# Formation energy and mean nearest-neighbour distance of crystals of space group Cm

None of the values below were measured. The formation energy and mean nearest-neighbour distance of these 9 crystals of space group Cm were calculated with PBEsol in Quantum ESPRESSO. No calculation was needed for the mean atomic mass, which the formula determines.

| crystal | mean atomic mass (u) | formation energy (eV/atom) | mean nearest-neighbour distance (Å) |
|---|---|---|---|
| AlBPN | 20.69 | -0.40 | 1.79 |
| Ti3VC2N2 | 30.82 | -1.32 | 2.08 |
| MgZn2O3 | 33.84 | -1.86 | 1.97 |
| Sc2AlGaS5O | 36.29 | -1.58 | 2.24 |
| Mg2Zn3CdO6 | 37.76 | -1.76 | 1.98 |
| Zn2SeS | 60.45 | -0.73 | 2.35 |
| TaNbCN | 74.97 | -0.97 | 2.19 |
| AlInTlAs3 | 95.16 | -0.15 | 2.53 |
| Au4AsP5 | 101.77 | -0.11 | 2.27 |

Where the mean nearest-neighbour distance is larger, the mean atomic mass is mostly higher too. The tendency has exceptions, among them Ti3VC2N2 and MgZn2O3. Although the mean nearest-neighbour distance of Ti3VC2N2 is larger, at 2.08 Å against 1.97 Å, its mean atomic mass is lower: 30.82 u against 33.84 u.